For 6 films that contain titanium, the density of states near the Fermi level and work function were computed with BLYP using SIESTA, and the results are given in the table. The geometries come from an earlier relaxation with r2SCAN.

| crystal | crystal structure | film | DOS within 0.2 eV of the Fermi level (states/eV per atom) | work function (eV) |
|---|---|---|---|---|
| Ti2N(001) | rutile | 6.0 Å | 1.044 | 2.238 |
| TiTaSi2(11-20) | R-3m | 3.6 Å | 0.660 | 3.853 |
| ZrTi2N3(10-10) | P-3m1 | 5.3 Å | 0.545 | 3.299 |
| Ti5MoN6(100) | C2/m | 8.9 Å | 0.512 | 2.775 |
| TiNbO4(100) | I-4m2 | 7.8 Å | 0.392 | 3.436 |
| HfTiCN(110) | P4/mmm | 8.8 Å | 0.245 | 2.649 |

For the crystals listed, the density of states near the Fermi level varies without any clear dependence on the work function. Of the crystals listed, Ti2N(001) has the highest density of states near the Fermi level, at 1.044 states/eV per atom, and HfTiCN(110) has the lowest, at 0.245 states/eV per atom.